This entry recorded the density of states near the Fermi level and formation energy of 9 crystals that contain vanadium. All values were calculated at the PBE level with VASP.

```
crystal            DOS within 0.2 eV of the Fermi level (states/eV per atom)  formation energy (eV/atom)
VAs (NiAs type)                                                          0.7                       -0.46
ScNb2VB4 (Amm2)                                                          0.5                       -0.66
VMoSe5 (I4mm)                                                            0.7                       -0.06
ZrVPb2S6 (P-3m1)                                                         0.3                       -0.76
TaV3N4 (R-3m)                                                            0.8                       -0.94
Ti2V2Si3Ge (Pmmm)                                                        0.7                       -0.37
VMoH (Cm)                                                                0.4                       -0.10
NaV2S4 (P2/m)                                                            0.6                       -0.98
V2B (CdI2 type)                                                          0.8                       -0.18
```

The formation energy and the density of states near the Fermi level showed no evident connection among these crystals. The highest formation energy was calculated for VMoSe5, at -0.06 eV/atom, and the lowest formation energy for NaV2S4, at -0.98 eV/atom.